This table lists the maximum zone-centre phonon frequency without LO shift and density of 10 crystals that contain tin, as calculated with PET-MAD-S 1.6 in UPET. Mean atomic masses in the table follow from the formulas and are not results of the calculations.

| crystal | max. phonon at Γ, no LO shift (cm⁻¹) | mean atomic mass (u) | density (g/cm³) |
|---|---|---|---|
| La2In3Sn2Pb (Pmmm) | 127.90 | 133.36 | 8.15 |
| Cs2SnI5Br (I4mm) | 183.34 | 122.10 | 4.64 |
| GeSnSb2Te5 (Cm) | 146.06 | 119.21 | 6.00 |
| MoSn2 (P6_222) | 217.01 | 111.12 | 9.53 |
| GeSnTeSe (P4/mmm) | 106.17 | 99.48 | 6.05 |
| K2SnI4BrCl (I4mm) | 275.06 | 91.10 | 3.95 |
| Cs2CdSnBr2Cl4 (I4/mmm) | 242.30 | 79.85 | 3.97 |
| ZrVSnC (Pmm2) | 676.90 | 68.22 | 5.95 |
| Sn2INF4 (Pmmm) | 788.62 | 56.79 | 4.14 |
| WSiSn2O8 (R3m) | 1099.88 | 48.11 | 3.04 |

Where the maximum zone-centre phonon frequency without LO shift is higher, the mean atomic mass tends to be lower. Cs2SnI5Br and GeSnTeSe go against this tendency. The maximum zone-centre phonon frequency without LO shift of Cs2SnI5Br is higher (183.34 cm⁻¹ against 106.17 cm⁻¹), but its mean atomic mass is higher (122.10 u against 99.48 u). Maximum zone-centre phonon frequency without LO shift ranges from 106.17 cm⁻¹ for GeSnTeSe to 1099.88 cm⁻¹ for WSiSn2O8.